**Crystals of space group R32, calculated heat capacity at 300 K, entropy at 298 K and bulk modulus**

For 7 crystals of space group R32, VASP calculations at the PBEsol level give the heat capacity at 300 K, entropy at 298 K and bulk modulus shown below.

| crystal | isobaric heat capacity at 300 K (J/(K·mol of atoms)) | entropy at 298 K (J/(K·mol of atoms)) | bulk modulus (GPa) |
|---|---|---|---|
| Ni3Se2 | 23.76 | 30 | 125 |
| Ni3S2 | 22.61 | 24 | 148 |
| Mo3P2C | 20.78 | 19 | 268 |
| Mo3PC2 | 19.36 | 17 | 306 |
| TaNb2N3 | 18.35 | 15 | 347 |
| TaV2N3 | 17.45 | 13 | 355 |
| TaW2N3 | 20.43 | 21 | 391 |

The highest bulk modulus belongs to TaW2N3 (391 GPa), the lowest to Ni3Se2 (125 GPa). Crystals with a higher bulk modulus mostly have a lower heat capacity at 300 K. Against this tendency, the bulk modulus of TaW2N3 exceeds that of TaNb2N3 (391 GPa against 347 GPa), while its heat capacity at 300 K is higher: 20.43 J/(K·mol of atoms) against 18.35 J/(K·mol of atoms). The 3 crystals that contain tantalum have a mean bulk modulus of 364 GPa. The others average 212 GPa.